For 15 crystals that contain arsenic, we compute the density, volume per atom and density of states near the Fermi level with PBE, using Quantum ESPRESSO, and collect the results in the table below. Unlike the other columns, the mean atomic mass is not a calculated result but follows from the formula.

| crystal | structure | mean atomic mass (u) | density (g/cm³) | volume per atom (Å³) | DOS within 0.2 eV of the Fermi level (states/eV per atom) |
|---|---|---|---|---|---|
| MnFeAs2O6 | Cm | 35.7 | 4.431 | 13.37 | 0.296 |
| Pd2PbAs2 | P4/nmm | 114.0 | 9.291 | 20.37 | 0.456 |
| GaIn4As2N3 | R3m | 72.1 | 6.046 | 19.80 | 0.177 |
| VMoAs2 | P3m1 | 74.2 | 7.797 | 15.80 | 0.662 |
| Cd2AsCl | R-3m | 83.8 | 5.626 | 24.73 | 0.208 |
| BaAu4As2 | R-3m | 153.6 | 11.252 | 22.66 | 0.240 |
| Ga2SbAs | R3m | 84.0 | 5.215 | 26.76 | 0.030 |
| Ga3As2N | P3m1 | 62.2 | 5.265 | 19.61 | 0.103 |
| Cd2AsBr | R-3m | 94.9 | 6.071 | 25.96 | 0.217 |
| Hg3As2 | Pn-3m | 150.3 | 8.768 | 28.47 | 0.519 |
| CrAsO4 | I-4 | 31.8 | 3.006 | 17.58 | 0.667 |
| LiAu2As2 | I4/mmm | 110.1 | 8.569 | 21.34 | 0.236 |
| AlIn2As2N | Imm2 | 70.1 | 5.316 | 21.89 | 0.091 |
| MgCuAs | P4/nmm | 54.3 | 5.327 | 16.91 | 0.068 |
| Hg2AsCl | R3m | 127.9 | 6.569 | 32.33 | 0.165 |

Hg2AsCl has the largest volume per atom in the table (32.33 Å³), and MnFeAs2O6 has the smallest volume per atom (13.37 Å³). As a rule, the table shows a higher mean atomic mass for crystals whose volume per atom is larger. The trend breaks for Cd2AsCl and Pd2PbAs2. Although the volume per atom of Cd2AsCl is larger (24.73 Å³, compared with 20.37 Å³ for Pd2PbAs2), the mean atomic mass of Cd2AsCl is lower (83.8 u, compared with 114.0 u).

The densities may be slightly too low, since PBE usually gives volumes a little larger than measured.